### Fermi velocities of crystals of two elements from calculation

The following table gives calculated values of Fermi velocities for 11 crystals of two elements. The calculations were carried out in VASP at the LAK level. The crystal structures were taken from an earlier relaxation with LDA. The mean atomic mass in the table is not a result of the calculations but follows directly from the chemical formula.

```
crystal             mean Fermi velocity (×10⁵ m/s)  mean atomic mass (u)
Au3Sn (P-6m2)                                 12.2                   177
GeSn (P2/c)                                   11.5                    96
ZrN (rock salt)                               10.9                    53
TaSi (Cmmm)                                    9.0                   105
ZrN (zinc blende)                              7.3                    53
MnNi3 (Cu3Au type)                             5.6                    58
ZrSi (Cmmm)                                    5.6                    60
MnIr (P4/mmm)                                  5.4                   124
VSi (Cmmm)                                     5.0                    40
WAs (I4_1md)                                   4.6                   129
MoAs (I4_1md)                                  4.0                    85
```

Sorting the crystals by mean atomic mass does not bring their Fermi velocity into any recognizable order. The Fermi velocity of Au3Sn, 12.2 ×10⁵ m/s, is the highest in the set, whereas that of MoAs, 4.0 ×10⁵ m/s, is the lowest.